## Calculated density and volume per atom of crystals that contain lead

The table below lists the density and volume per atom I have calculated so far for 11 crystals that contain lead, using PET-MAD-S 1.6 in UPET. The mean atomic mass column is taken from the formulas and not from any of the runs.

```
crystal              structure  density (g/cm³)  mean atomic mass (u)  volume per atom (Å³)
SrHfTiPbO6                Pmm2              7.7                    62                  13.3
PbBPF10                  P-62m              4.1                    34                  13.6
SiPbC2                   I-42d              7.8                    65                  13.9
BaPbO3        cubic perovskite              8.2                    79                  15.9
Sn3PbF12                P4/mmm              3.8                    49                  21.8
Si3Pb                     P3m1              4.9                    73                  24.9
WPb3S6                   Fm-3m              6.4                   100                  25.9
Sn2Pb2TeSeS2              Pmm2              6.4                   115                  29.7
HgPbS2                    P3m1              6.4                   118                  30.7
SnPbTe2                   Pmm2              7.1                   145                  34.1
CsPbIBr2                  Pmmm              4.7                   125                  44.7
```

On the whole, a larger volume per atom is mostly found in the crystals whose mean atomic mass is higher. The trend fails for SiPbC2 and Sn3PbF12. SiPbC2 leads in mean atomic mass, 65 u to 49 u, and yet its volume per atom of 13.9 Å³ is smaller than the 21.8 Å³ of Sn3PbF12.